Calculated mean nearest-neighbour distance, formation energy and density for crystals of space group P2/m

Using VASP 6.6.1 with r2SCAN, we computed the mean nearest-neighbour distance, formation energy and density of 16 crystals of space group P2/m. The table gives the values.

| crystal | mean nearest-neighbour distance (Å) | formation energy (eV/atom) | density (g/cm³) |
|---|---|---|---|
| Ta2WMoCN | 2.1363 | -0.48 | 14.220 |
| Hf2CN | 2.2743 | -1.66 | 13.284 |
| CoNiAu2Sn4 | 2.6190 | -0.13 | 10.540 |
| TiMo3N4 | 2.1500 | -0.85 | 8.207 |
| HfTi2MoC4 | 2.1834 | -0.82 | 8.091 |
| HfCd4SiO8 | 2.0372 | -2.10 | 7.735 |
| PdPtTe2S2 | 2.4881 | -0.36 | 7.618 |
| WSnTe4 | 2.7682 | -0.01 | 7.334 |
| Nb3WO8 | 1.9941 | -2.59 | 7.042 |
| YAl2InN4 | 2.1418 | -1.05 | 5.976 |
| Y3Sc2GaN6 | 2.2491 | -1.64 | 5.428 |
| Zr3SiO8 | 1.9579 | -3.41 | 5.124 |
| YSc4GaN6 | 2.2355 | -1.77 | 4.979 |
| TiV3O8 | 1.9073 | -2.82 | 4.563 |
| Zn3Al5 | 2.7742 | 0.05 | 4.445 |
| ScCdS2Cl | 2.5633 | -1.35 | 3.658 |

At the top of the range for formation energy was Zn3Al5 with 0.05 eV/atom. At the bottom was Zr3SiO8 with -3.41 eV/atom. Crystals with a higher formation energy mostly had a larger mean nearest-neighbour distance as well, though not in every case. An exception to this was found in Ta2WMoCN compared with Hf2CN: -0.48 eV/atom against -1.66 eV/atom for the formation energy, which is higher for Ta2WMoCN, but 2.1363 Å against 2.2743 Å for the mean nearest-neighbour distance, which is smaller for Ta2WMoCN. The mean formation energy was -2.73 eV/atom among the 4 crystals that contain oxygen and -0.84 eV/atom among the rest.

Whether all of these crystals can actually be made was not shown by the calculations, and some exist only on paper.